This table holds calculated density of states near the Fermi level and distance to the site's neighbours for 14 point defects in crystals that contain platinum. The calculations used PBEsol and were run in VASP.

| crystal | crystal structure | defect | DOS within 0.4 eV of the Fermi level (states/eV per atom) | mean distance to neighbours (Å) |
|---|---|---|---|---|
| Al6Ni3PtRu2 | P4/mmm | Fe-doped, cell of 48 atoms | 0.43 | 2.6851 |
| Pt3IrSi4 | Pm | 16.7% Ag | 0.24 | 2.6773 |
| CoPtO2 | R-3m | 14.3% Cu | 0.36 | 1.9663 |
| PtBiSb | R3 | 12.5% In | 0.36 | 2.7980 |
| PtIr3 | Pmmn | 12.5% Au | 1.09 | 2.7583 |
| Fe2Ni5Pt | Cmmm | 25% Ru | 1.10 | 2.5452 |
| PtRu3 | P-6m2 | 4.17% Ag, −1% biaxial strain in the (0001) plane | 1.08 | 2.6856 |
| PtRu2 | R32 | 25% Ni | 1.10 | 2.6501 |
| PtSi | Pnma | 6.25% Ge | 0.25 | 2.6528 |
| CoPtSi2 | Pmc2_1 | 25% Au | 0.26 | 2.6566 |
| Pt2Si | I4/mmm | Au-doped, cell of 24 atoms | 0.26 | 2.7227 |
| Pt3Ru5 | C2 | 16.7% Au | 1.04 | 2.7494 |
| Ti3PtSi4 | Pm | 25% Al | 0.58 | 2.6494 |
| Al4NiPt2Ir | Pmm2 | 6.25% Cd | 0.36 | 2.8794 |

For Pt3IrSi4 with 16.7% Ag the density of states near the Fermi level is 0.24 states/eV per atom and for PtRu2 with 25% Ni it is 1.10 states/eV per atom, a clear difference, even though their distance to the site's neighbours values, 2.6773 Å and 2.6501 Å, are nearly the same. There is no clear trend linking the distance to the site's neighbours to the density of states near the Fermi level in these results. I split the table into the 5 crystals that contain silicon and the others. The mean density of states near the Fermi level is 0.32 states/eV per atom in the first group and 0.77 states/eV per atom in the second.